The 17 crystals of space group Pm-3m that contain silicon in the table below were treated with PBE in VASP, and their calculated volume per atom and density are listed. Mean atomic masses were computed from the chemical formulae and do not depend on the calculations.

```
crystal,volume per atom (Å³),density (g/cm³),mean atomic mass (u)
Mg3SiN,23.3,1.64,23.0
Si2B3,12.7,2.31,17.7
Si3S2,21.2,2.32,29.7
Si4P,19.5,2.44,28.7
Sc4Si,24.6,2.81,41.6
MgSi3N,14.4,2.83,24.5
Si6C,14.9,2.86,25.8
ZrAl3Si3,20.9,2.91,36.6
Al6SiSe3,22.6,3.14,42.7
Si3B3I,16.8,3.43,34.8
Zr2Si3,23.1,3.84,53.3
Ti3SiN,13.6,4.53,37.1
Mo3Si4,17.3,5.49,57.2
Nb4Si,20.2,6.58,79.9
W3Si2,17.8,11.31,121.5
Ta3SiO4,11.5,11.43,79.4
VPt3Si,18.3,12.06,132.9
```

Crystals with a higher mean atomic mass generally have a higher density as well. Si3S2 and MgSi3N depart from this pattern: with 29.7 u against 24.5 u, Si3S2 has the higher mean atomic mass, yet its density of 2.32 g/cm³ is lower than the 2.83 g/cm³ found for MgSi3N.

Its heavier atoms notwithstanding, Si3S2 is less dense than MgSi3N. This follows from the greater room each atom occupies in Si3S2: 21.2 Å³, against 14.4 Å³. With mean atomic masses of 79.9 u and 79.4 u, Nb4Si and Ta3SiO4 are nearly matched, but the density of Nb4Si is 6.58 g/cm³ and that of Ta3SiO4 is 11.43 g/cm³. With PBE, calculated volumes are generally a little too large, which makes the densities slightly too low.